**The lattice parameter a and band gap of crystals of space group P-4m2**

Calculations with revPBE in GPAW provide the lattice parameter a and band gap of the 7 crystals of space group P-4m2 gathered in the table below.

<table>
<tr><th>crystal</th><th>a (Å)</th><th>band gap (eV)</th></tr>
<tr><td>ZrSnO4</td><td>3.62</td><td>1.8</td></tr>
<tr><td>Si11Ge</td><td>3.91</td><td>0.6</td></tr>
<tr><td>CdZnS2</td><td>4.03</td><td>1.4</td></tr>
<tr><td>SiGe2Sn</td><td>4.19</td><td>0.0</td></tr>
<tr><td>GaInAs2</td><td>4.25</td><td>0.0</td></tr>
<tr><td>Ge6SnPb5</td><td>4.56</td><td>0.0</td></tr>
<tr><td>AlBiSb2</td><td>4.62</td><td>0.0</td></tr>
</table>

Of the crystals listed, AlBiSb2 has the largest lattice parameter a, 4.62 Å, and ZrSnO4 the smallest, at 3.62 Å. A tendency can be seen between the two properties, in that a larger band gap usually comes with a smaller lattice parameter a. A departure from this tendency is seen for CdZnS2 and Si11Ge. Of the two, CdZnS2 has the larger band gap, 1.4 eV compared with 0.6 eV, whereas its lattice parameter a, 4.03 Å, is larger than the 3.91 Å of Si11Ge. It is well established that revPBE tends to give band gaps smaller than those found by measurement.